## Calculated density of states near the Fermi level, mean nearest-neighbour distance and density of crystals that contain germanium

The density of states near the Fermi level, mean nearest-neighbour distance and density of 7 crystals that contain germanium were obtained from PBEsol calculations run in VASP, and the results are tabulated here.

| crystal | DOS within 0.2 eV of the Fermi level (states/eV per atom) | mean nearest-neighbour distance (Å) | density (g/cm³) |
|---|---|---|---|
| YTiGe (P4/nmm) | 1.066 | 2.795 | 5.70 |
| TaVSi2Ge2 (C2) | 0.480 | 2.544 | 8.35 |
| Pd3IrSi3Ge (Pm) | 0.233 | 2.419 | 9.40 |
| Ti2Ga2GeSn (P4mm) | 0.649 | 2.648 | 6.71 |
| Ta2GeC (R-3m) | 0.570 | 2.323 | 13.05 |
| LaMn2Ge2 (I4/mmm) | 0.648 | 2.557 | 7.49 |
| Ni3Mo3SiGe2 (P-6) | 0.838 | 2.378 | 9.06 |

The calculated mean nearest-neighbour distance was largest for YTiGe (2.795 Å) and smallest for Ta2GeC (2.323 Å). Crystals with a higher density mostly had a smaller mean nearest-neighbour distance. The tendency did not hold for Pd3IrSi3Ge and Ni3Mo3SiGe2. Pd3IrSi3Ge had a density of 9.40 g/cm³ and a mean nearest-neighbour distance of 2.419 Å, while Ni3Mo3SiGe2 had 9.06 g/cm³ and 2.378 Å, so the higher density came with the larger mean nearest-neighbour distance.